## The Young's modulus, maximum zone-centre phonon frequency without LO shift and Debye temperature of crystals of space group P3m1 that contain sulfur

Here we turn to 14 crystals of space group P3m1 that contain sulfur. Their Young's modulus, maximum zone-centre phonon frequency without LO shift and Debye temperature, as calculated with PET-MAD-S 1.6 in UPET 0.3.1, are listed in the table that follows.

| crystal | Young's modulus (GPa) | max. phonon at Γ, no LO shift (cm⁻¹) | elastic Debye temperature (K) |
|---|---|---|---|
| MgCu5Se3S3 | 50.3 | 379.17 | 242.90 |
| CdHgTeS | 35.6 | 236.15 | 152.45 |
| Zn5Hg3SeS7 | 62.0 | 331.45 | 238.49 |
| Cd4TeS3 | 42.5 | 291.40 | 194.46 |
| ZnCdHgS3 | 49.2 | 322.74 | 211.38 |
| Mg5HgTe3S3 | 43.2 | 377.79 | 223.09 |
| Cd6TeSeS4 | 42.1 | 292.27 | 193.24 |
| MgCd3Se2S2 | 45.6 | 358.70 | 215.07 |
| MgHg5Se3S3 | 38.4 | 299.67 | 158.89 |
| Cu4TeSeS2 | 43.6 | 333.66 | 208.90 |
| Hg4Se3S | 39.5 | 239.09 | 149.83 |
| BeHgS2 | 77.0 | 598.94 | 277.96 |
| Mg2HgTe2S | 40.3 | 295.84 | 188.07 |
| InCuSeS | 51.4 | 270.82 | 224.11 |

Of the crystals in the table, BeHgS2 has the highest maximum zone-centre phonon frequency without LO shift, 598.94 cm⁻¹, and CdHgTeS the lowest, 236.15 cm⁻¹. In most cases, a crystal with a higher Debye temperature also has a higher maximum zone-centre phonon frequency without LO shift, though this should be read as a tendency rather than a strict rule. InCuSeS is one case that doesn't fit. Its Debye temperature of 224.11 K is higher than the 158.89 K of MgHg5Se3S3. Its maximum zone-centre phonon frequency without LO shift of 270.82 cm⁻¹ is lower than the 299.67 cm⁻¹ of MgHg5Se3S3.